The table below lists the maximum shift of a host atom and outward shift of the neighbours of 8 point defects in crystals that contain tin, all calculated with PET-MAD-S 1.6 in UPET.

| crystal | crystal structure | defect | max. shift of a host atom (Å) | mean outward shift of neighbours (Å) |
|---|---|---|---|---|
| SnPb | zinc blende | Pb vacancy, cell of 31 atoms | 0.68 | -0.682 |
| Si6Ge5Sn | P3m1 | Ge vacancy (site 4 of 5), cell of 35 atoms | 2.34 | -0.612 |
| Ge3Sn | P3m1 | Sn vacancy (site 2 of 2), cell of 31 atoms | 0.56 | -0.499 |
| Si4SnC | Imm2 | Si vacancy (site 2 of 4), cell of 29 atoms | 0.50 | -0.320 |
| Si2Ge3Sn | I-4m2 | Si vacancy, +1% biaxial strain in the (001) plane, cell of 53 atoms | 0.41 | -0.297 |
| Ge7Sn | Pmm2 | Ge-on-Sn antisite, cell of 32 atoms | 0.13 | -0.129 |
| Cu4SnP10 | R3m | P vacancy (site 4 of 4), cell of 29 atoms | 0.45 | -0.040 |
| ZrSnTe | P4/nmm | Sn-on-Zr antisite, cell of 24 atoms | 0.12 | 0.069 |

There is a general tendency for the maximum shift of a host atom to be smaller where the outward shift of the neighbours is larger, with some exceptions. One pair that goes against the trend is the Ge vacancy in Si6Ge5Sn and the Pb vacancy in SnPb. The outward shift of the neighbours is -0.612 Å for the Ge vacancy in Si6Ge5Sn and -0.682 Å for the Pb vacancy in SnPb, while the maximum shift of a host atom is 2.34 Å and 0.68 Å, so the maximum shift of a host atom of the Ge vacancy in Si6Ge5Sn is larger despite its larger outward shift of the neighbours. The outward shift of the neighbours is largest for the Sn-on-Zr antisite in ZrSnTe, at 0.069 Å, and smallest for the Pb vacancy in SnPb, at -0.682 Å.